Results for films with (10-10) faces: minimum direct gap, electron affinity and surface energy

This table covers 7 films with (10-10) faces. For each it gives minimum direct gap, electron affinity and surface energy, as calculated with PBE using VASP 6.6.1.

```
crystal         crystal structure    film  minimum direct gap (eV)  electron affinity (eV)  surface energy (J/m²)
SiO2(10-10)                P3_121  11.6 Å                    2.380                     5.1                   2.38
CdS(10-10)               wurtzite  18.2 Å                    1.295                     4.7                   0.32
BP(10-10)                wurtzite  13.8 Å                    1.455                     4.5                   1.45
InP(10-10)               wurtzite  14.5 Å                    0.854                     4.3                   0.51
CdPbTe2(10-10)               R-3m   7.8 Å                    0.818                     4.1                   0.22
CdZnS2(10-10)              P6_3mc   3.5 Å                    2.017                     3.8                   0.24
LiCl(10-10)              wurtzite   6.8 Å                    5.831                     1.7                   0.19
```

Crystals with a higher surface energy mostly have a larger electron affinity too. This does not hold for BP(10-10) and CdS(10-10). BP(10-10) has the higher surface energy of the two, 1.45 J/m² against 0.32 J/m². Its electron affinity of 4.5 eV is smaller than the 4.7 eV of CdS(10-10). SiO2(10-10) has the largest electron affinity in the table, 5.1 eV. LiCl(10-10) has the smallest electron affinity, 1.7 eV.